The table covers 9 crystals of space group Cmmm. Its columns give the formation energy and Young's modulus, as calculated with PET-MAD-S 1.6 in UPET 0.3.1.

```
crystal   formation energy (eV/atom)  Young's modulus (GPa)
WSiGe                         −0.058                 361.92
WMo                           −0.001                 285.13
NbPF                          −1.291                 131.60
LaWB4                         −0.520                 368.74
TiNbAl6                       −0.452                 219.89
Sr3PbF8                       −3.856                  86.79
MgZnF4                        −3.237                 130.34
Tl4Br3Cl                      −1.111                  21.19
YSc2F9                        −4.309                  95.89
```

The table shows a tendency. The higher the formation energy, the higher the Young's modulus, in most cases. WMo goes against this tendency when set beside LaWB4. Its formation energy is higher (−0.001 eV/atom against −0.520 eV/atom). Its Young's modulus is lower (285.13 GPa against 368.74 GPa). The comparison of Tl4Br3Cl with MgZnF4 also runs against the tendency. The formation energy of Tl4Br3Cl is −1.111 eV/atom, and that of MgZnF4 is −3.237 eV/atom. The Young's modulus of Tl4Br3Cl, however, is lower, at 21.19 GPa compared with 130.34 GPa. The mean Young's modulus is 338.60 GPa for the 3 crystals that contain tungsten. It is 114.28 GPa for the rest. The lowest Young's modulus is found for Tl4Br3Cl, with 21.19 GPa. The highest is found for LaWB4, with 368.74 GPa.